The table lists the calculated entropy at 298 K and mean nearest-neighbour distance of 9 crystals of three elements, obtained with PET-OMAD-S in UPET.

| crystal | entropy at 298 K (J/(K·mol of atoms)) | mean nearest-neighbour distance (Å) |
|---|---|---|
| Sc4SbP3 (Pm-3m) | 27.63 | 2.70 |
| BaCa3S4 (Pm-3m) | 33.62 | 2.94 |
| BaSr3O4 (Pm-3m) | 31.59 | 2.62 |
| InAg2Au (P-3m1) | 45.09 | 2.88 |
| Ta2NbB6 (R-3m) | 15.26 | 2.00 |
| ZnBe2Cu3 (P-3m1) | 28.11 | 2.33 |
| ScTi3N4 (Pm-3m) | 14.20 | 2.13 |
| Na7LiSe4 (P-43m) | 36.49 | 2.87 |
| ScAlN2 (R3m) | 13.55 | 1.95 |

Where the entropy at 298 K is higher, the mean nearest-neighbour distance is mostly larger as well. Compared with Sc4SbP3, BaSr3O4 has the higher entropy at 298 K (31.59 J/(K·mol of atoms) against 27.63 J/(K·mol of atoms)), yet its mean nearest-neighbour distance is smaller, at 2.62 Å against 2.70 Å.